### Overview of the calculated lattice parameter c and volume per atom of crystals of space group P-4m2

Calculations with PBEsol+SOC in VASP were carried out for 8 crystals of space group P-4m2. The resulting lattice parameter c and volume per atom are summarized in the table.

```
crystal,c (Å),volume per atom (Å³)
SiGe3,5.625,22.3
Ge3Sn,5.932,25.9
Al2SbAs,5.929,26.0
Ge3Pb,6.102,27.4
MgZnTe2,6.326,30.7
ZnCdTe2,6.323,31.0
HgZnTe2,6.310,31.1
ZnPbTe2,7.150,36.0
```

The largest volume per atom in the table is found for ZnPbTe2 (36.0 Å³), and the smallest volume per atom for SiGe3 (22.3 Å³). In most cases, the lattice parameter c is larger where the volume per atom is larger. An exception to this tendency is provided by HgZnTe2 and MgZnTe2: HgZnTe2 has the larger volume per atom of the two (31.1 Å³ against 30.7 Å³), yet its lattice parameter c (6.310 Å) is smaller than that of MgZnTe2 (6.326 Å). The 4 crystals that contain tellurium have a mean volume per atom of 32.2 Å³, compared with 25.4 Å³ for the remaining crystals.